Crystals that contain vanadium compared by maximum atomic spin moment, volume per atom and formation energy

Here 7 crystals that contain vanadium are set side by side by their maximum atomic spin moment, volume per atom and formation energy. Every value was computed with PBE+U using VASP 6.6.1.

| crystal | max. spin moment of an atom (μB) | volume per atom (Å³) | formation energy (eV/atom) |
|---|---|---|---|
| KLaV2O7 (P4/mmm) | 0.0 | 13.60 | −2.757 |
| LiVPdO4 (Imma) | 0.0 | 13.79 | −1.888 |
| Rb3V2NiO8 (P-3m1) | 1.8 | 16.83 | −2.077 |
| VCoAgO4 (Pnma) | 2.7 | 12.41 | −1.632 |
| VTeO4F (C2/c) | 1.8 | 15.17 | −1.933 |
| V5In3O14 (P31m) | 0.0 | 16.43 | −2.080 |
| K3ScV2O8 (P-3m1) | 0.0 | 16.06 | −2.710 |

In most cases, the crystals with the larger maximum atomic spin moment are also the ones with the higher formation energy. The comparison between Rb3V2NiO8 and LiVPdO4 breaks the pattern. The maximum atomic spin moment is 1.8 μB for Rb3V2NiO8 and 0.0 μB for LiVPdO4, but the formation energy of Rb3V2NiO8, −2.077 eV/atom, is lower than the −1.888 eV/atom found for LiVPdO4. The formation energy spans a range from −2.757 eV/atom for KLaV2O7 up to −1.632 eV/atom for VCoAgO4.